### Record of minimum optical phonon frequency, volume per atom and maximum zone-centre phonon frequency without LO shift for elemental crystals

For 8 elemental crystals, the minimum optical phonon frequency, volume per atom and maximum zone-centre phonon frequency without LO shift were calculated with PW91 using SIESTA. The results are tabulated below.

| crystal | min. optical phonon at Γ (cm⁻¹) | volume per atom (Å³) | max. phonon at Γ, no LO shift (cm⁻¹) |
|---|---|---|---|
| Pd (hcp) | 63.3 | 15.364 | 214.27 |
| Te (P3_121) | 85.1 | 34.955 | 129.79 |
| Y (hcp) | 87.0 | 32.494 | 148.48 |
| Mg (hcp) | 94.1 | 22.886 | 277.03 |
| Se (P3_121) | 107.2 | 27.725 | 209.69 |
| Ni (hcp) | 141.0 | 10.901 | 304.84 |
| Rh (hcp) | 151.3 | 14.190 | 247.01 |
| Ru (hcp) | 189.1 | 13.846 | 250.84 |

The volume per atom ranged from 10.901 Å³ for Ni up to 34.955 Å³ for Te. The table showed a tendency for the volume per atom to be smaller in crystals whose maximum zone-centre phonon frequency without LO shift was higher. Against this tendency, the volume per atom of Mg (22.886 Å³) was larger than that of Rh (14.190 Å³), even though Mg had the higher maximum zone-centre phonon frequency without LO shift (277.03 cm⁻¹ against 247.01 cm⁻¹).

Compared with measurement, PW91 usually gives slightly larger volumes and thus slightly smaller densities.